Here we collect 9 crystals of three elements. For each one the table gives the Poisson's ratio, Young's modulus, Debye temperature and elastic constant C13, calculated with PET-MAD-S 1.6 using UPET.

| crystal | Poisson's ratio | Young's modulus (GPa) | elastic Debye temperature (K) | C13 (GPa) |
|---|---|---|---|---|
| Au4IN (I-4m2) | 0.402 | 53 | 151 | 84.95 |
| Zr3CN2 (I4/mmm) | 0.215 | 364 | 659 | 79.09 |
| Si7SnC8 (P3m1) | 0.187 | 370 | 936 | 59.64 |
| NaAgF2 (P3m1) | 0.419 | 29 | 198 | 54.01 |
| NaInF4 (R-3m) | 0.318 | 75 | 354 | 40.70 |
| SiSn2Pb (P-4m2) | 0.308 | 51 | 188 | 34.69 |
| AlGaBi2 (P-4m2) | 0.272 | 60 | 196 | 33.10 |
| Cd2HgTe3 (P3m1) | 0.392 | 24 | 120 | 26.96 |
| Ca4AlBi (P4mm) | 0.260 | 42 | 232 | 21.93 |

The highest Young's modulus in the table belongs to Si7SnC8 (370 GPa). The lowest Young's modulus belongs to Cd2HgTe3 (24 GPa). If you compare pairs of crystals, the one with the higher Debye temperature mostly also has the higher Young's modulus. Compare NaAgF2 with Au4IN: NaAgF2 has a higher Debye temperature (198 K versus 151 K), and still its Young's modulus of 29 GPa is lower than the 53 GPa of Au4IN.